I run LDA calculations in SIESTA for 9 crystals of four elements, and the table shows the resulting density and volume per atom.

| crystal | structure | density (g/cm³) | volume per atom (Å³) |
|---|---|---|---|
| Y3Al2InN6 | P3m1 | 4.9 | 14.67 |
| Al2GaInN4 | Cm | 5.2 | 11.67 |
| MgGeI2O2 | Pmm2 | 5.3 | 19.92 |
| Cd2Sn2As3P | C2 | 5.6 | 26.79 |
| Sr2LiReO6 | I4/m | 6.7 | 11.51 |
| Ga2Au2TeS3 | C2 | 7.1 | 22.18 |
| Co6NiPdSi8 | R3 | 7.1 | 10.80 |
| ZnCd2TeSe2 | Immm | 7.3 | 21.97 |
| W3MoSe2S6 | Imm2 | 7.8 | 17.68 |

Y3Al2InN6 has the lowest density, 4.9 g/cm³, and W3MoSe2S6 the highest, 7.8 g/cm³. I see no clear relation between the volume per atom and the density in this table. The density comes from dividing the mean atomic mass (in u) by the volume per atom (in Å³). Multiplying by 1.6605 then gives the value in g/cm³. Al2GaInN4 has a density of 5.2 g/cm³ and Sr2LiReO6 one of 6.7 g/cm³, although their volume per atom is almost the same (11.67 Å³ and 11.51 Å³).